Mean nearest-neighbour distance, lattice parameter c and maximum atomic spin moment across crystals of space group P-6

The mean nearest-neighbour distance, lattice parameter c and maximum atomic spin moment in this table came from PBE calculations run in the unnamed plane-wave code, one for each of the 9 crystals of space group P-6.

| crystal | mean nearest-neighbour distance (Å) | c (Å) | max. spin moment of an atom (μB) |
|---|---|---|---|
| Mn3Ni3GeP2 | 2.2982 | 3.479 | 2.56 |
| Mn3Ni3AsP2 | 2.2948 | 3.491 | 2.42 |
| Mn3Ni3SbP2 | 2.3520 | 3.530 | 2.45 |
| Mn3Co3SbAsP | 2.3408 | 3.609 | 2.92 |
| Mn3Cu3SbP2 | 2.4184 | 3.609 | 2.77 |
| Mn3Ni3BiP2 | 2.3729 | 3.652 | 2.78 |
| Ti3Co3Si2Ge | 2.4209 | 3.701 | 0.13 |
| Ti3Co3SiGe2 | 2.4222 | 3.765 | 0.18 |
| Mn3Pt3SbP2 | 2.4936 | 3.825 | 3.60 |

Between maximum atomic spin moment and lattice parameter c we found no clear relation in this table.